**Table of transverse speed of sound, bulk modulus and longitudinal speed of sound for crystals that contain oxygen**

For 11 crystals that contain oxygen, we calculated the transverse speed of sound, bulk modulus and longitudinal speed of sound with rigid-ion Morse, using LAMMPS, and gathered the results in the table.

```
crystal             structure  transverse speed of sound (km/s)  bulk modulus (GPa)  longitudinal speed of sound (km/s)
MgZnAl4O8                  Cm                              3.08               214.5                               8.116
Mg2SiGeO6                  Cm                              4.32               133.2                               7.726
CaSnO3       cubic perovskite                              4.21               159.3                               7.323
SnO2                     Pa-3                              4.15               229.9                               7.319
SrAl2SnO6              P4/mmm                              3.56               195.7                               7.157
Ba2SrTi3O9               Cmmm                              3.95               164.5                               7.040
TiCo2SnO6                  R3                              3.40               148.0                               6.421
ZnCoO2                   P3m1                              2.56               133.1                               5.740
Mg3ZnGe4O12                C2                              3.08                61.4                               5.126
MgZnSn2O6                  Cm                              2.50                91.1                               4.887
BaO                 rock salt                              2.19                57.4                               3.969
```

Crystals with a higher transverse speed of sound tend to have a higher longitudinal speed of sound as well, though not in every case. The trend does not hold for Ba2SrTi3O9 and MgZnAl4O8. With 3.95 km/s against 3.08 km/s, Ba2SrTi3O9 is the one whose transverse speed of sound is higher, but its longitudinal speed of sound is lower (7.040 km/s against 8.116 km/s). The 4 crystals that contain zinc have a mean transverse speed of sound of 2.81 km/s, compared with 3.68 km/s for the rest. Of all the crystals here, Mg2SiGeO6 has the highest transverse speed of sound (4.32 km/s) and BaO the lowest (2.19 km/s).